# Net spin moment per atom, volume per atom and formation energy calculated for crystals of space group Imm2

Calculations with PBE+U in VASP give the net spin moment per atom, volume per atom and formation energy of the 9 crystals of space group Imm2 listed in the table below. Unlike the other columns, the mean atomic mass is not calculated but follows from the formula alone.

```
crystal,mean atomic mass (u),net moment per atom (μB),volume per atom (Å³),formation energy (eV/atom)
Gd3Al10Ga2,59,1.467,20.3,-0.25
Ca3EuBi16,181,0.354,32.2,-0.28
La3EuAl14Pt2,67,0.353,20.9,-0.60
FeNiBi2O8,55,0.505,12.5,-1.26
CsFeSnO4,53,0.000,21.6,-1.83
Mn2FeO4,33,0.143,11.6,-1.92
MnCr4FeO8,32,0.071,11.2,-2.25
CsTiFeO4,43,0.000,20.6,-2.59
Nb2VFeO8,35,0.250,11.6,-2.65
```

The 6 crystals that contain iron have a mean net spin moment per atom of 0.162 μB, the others one of 0.725 μB. Crystals with a higher formation energy tend to have a larger net spin moment per atom as well, though the rule is not without exceptions. CsFeSnO4 is an exception: its formation energy is higher than that of Nb2VFeO8 (-1.83 eV/atom against -2.65 eV/atom), yet its net spin moment per atom is smaller, 0.000 μB against 0.250 μB.